Calculated mean nearest-neighbour distance, Debye temperature, basal-plane lattice thermal conductivity at 300 K and elastic constant C12 of crystals that contain arsenic

Each row of the table is one of 13 crystals that contain arsenic. The columns give the mean nearest-neighbour distance, Debye temperature, basal-plane lattice thermal conductivity at 300 K and elastic constant C12 from PBEsol calculations. The unnamed code was used for all of them.

\begin{tabular}{lrrrr}
\hline
crystal & mean nearest-neighbour distance (Å) & elastic Debye temperature (K) & basal-plane lattice thermal conductivity at 300 K (W/(m K)) & C12 (GPa) \\
\hline
In7Sb6As (R3m) & 2.78 & 198.02 & 8.57 & 30 \\
In5Sb4As (R3m) & 2.76 & 199.17 & 9.30 & 31 \\
In2SbAs (P3m1) & 2.69 & 208.13 & 9.12 & 34 \\
Ga2SbAs (P3m1) & 2.51 & 283.69 & 17.56 & 35 \\
In3SbAsP (P3m1) & 2.62 & 229.41 & 10.43 & 37 \\
AlGaIn4As6 (P3m1) & 2.55 & 260.90 & 13.78 & 43 \\
AlIn5As3P3 (P3m1) & 2.54 & 282.73 & 22.03 & 43 \\
Al4CdAs4Se (R3m) & 2.46 & 325.42 & 16.33 & 44 \\
AlGa4As2P3 (R3m) & 2.38 & 397.13 & 31.86 & 48 \\
Zn2GeSnAs4 (I-4) & 2.46 & 293.73 & 14.14 & 48 \\
ZnGeAs2 (I-42d) & 2.44 & 321.71 & 17.05 & 50 \\
Ga4SbAsP2 (I-42m) & 2.42 & 346.76 & 25.77 & 50 \\
B5SbAsP3 (R3m) & 1.99 & 731.97 & 208.97 & 72 \\
\hline
\end{tabular}

The range of the Debye temperature runs from 198.02 K for In7Sb6As to 731.97 K for B5SbAsP3. Look at the mean nearest-neighbour distance and the Debye temperature side by side. Where the mean nearest-neighbour distance is larger, the Debye temperature is mostly lower. Compare Al4CdAs4Se with ZnGeAs2. The mean nearest-neighbour distance of Al4CdAs4Se is larger, 2.46 Å against 2.44 Å. But the Debye temperature of Al4CdAs4Se is higher, 325.42 K against 321.71 K.